Calculated mean nearest-neighbour distance, elastic constant C44, elastic constant C13 and elastic constant C11 are given here for 9 crystals of four elements. The method is SevenNet-0, and the program is SevenNet.

```
crystal,structure,mean nearest-neighbour distance (Å),C44 (GPa),C13 (GPa),C11 (GPa)
W3MoSi7Ge,I4mm,2.6184,51.6,163.04,257.90
Al4AgPtRu2,R-3m,2.5951,30.9,141.47,220.42
Zr4Hf2B5C,P3m1,2.4070,130.2,125.78,277.83
Li2TaPO6,R3,1.8033,127.7,123.93,301.42
TiAl2Co2Ni,P-4m2,2.3978,77.5,121.70,163.53
Mn3Ni2PtSb3,P3m1,2.5553,22.3,87.47,133.76
Y2AlInO6,R3,2.0357,62.0,74.78,264.97
Zn2InAgS4,I-42m,2.4175,27.9,51.54,74.88
Hg6Te3SeS2,P31m,2.6839,5.9,29.65,44.07
```

Of the crystals in the table, Hg6Te3SeS2 has the largest mean nearest-neighbour distance, at 2.6839 Å. The smallest mean nearest-neighbour distance belongs to Li2TaPO6, at 1.8033 Å. Where the elastic constant C44 is higher, the mean nearest-neighbour distance is usually smaller. One exception is W3MoSi7Ge. Its elastic constant C44 of 51.6 GPa exceeds the 22.3 GPa of Mn3Ni2PtSb3. Its mean nearest-neighbour distance, 2.6184 Å, is nevertheless larger than the 2.5553 Å of Mn3Ni2PtSb3. The crystals Zr4Hf2B5C and Li2TaPO6 have nearly the same elastic constant C44, 130.2 GPa and 127.7 GPa. Their mean nearest-neighbour distance differs clearly, with 2.4070 Å for Zr4Hf2B5C and 1.8033 Å for Li2TaPO6.